Summary of mean nearest-neighbour distance and surface energy for films that contain niobium

Listed are 9 films that contain niobium with their mean nearest-neighbour distance and surface energy, as calculated by SevenNet-l3i5 in SevenNet.

| crystal | crystal structure | film | mean nearest-neighbour distance (Å) | surface energy (J/m²) |
|---|---|---|---|---|
| NbN(11-20) | WC type | 4.4 Å | 2.08 | 2.838 |
| Nb2C(11-20) | CdI2 type | 7.8 Å | 2.12 | 2.662 |
| TaNb4Mo5(110) | P4/mmm | 9.0 Å | 2.72 | 2.261 |
| ScNbSi4(010) | Amm2 | 7.3 Å | 2.53 | 1.736 |
| Nb3VN4(11-20) | P-6m2 | 4.4 Å | 2.02 | 1.560 |
| TaNbN2(10-10) | P-3m1 | 10.1 Å | 2.10 | 1.326 |
| NbAs2(100) | C2/m | 16.3 Å | 2.64 | 1.298 |
| TiNbN2(11-20) | P3m1 | 8.0 Å | 1.96 | 1.187 |
| NbS2(001) | rutile | 8.2 Å | 2.40 | 0.712 |

For the crystals listed, the mean nearest-neighbour distance shows no clear dependence on the surface energy. The mean nearest-neighbour distance is largest for TaNb4Mo5(110), with 2.72 Å, and smallest for TiNbN2(11-20), with 1.96 Å.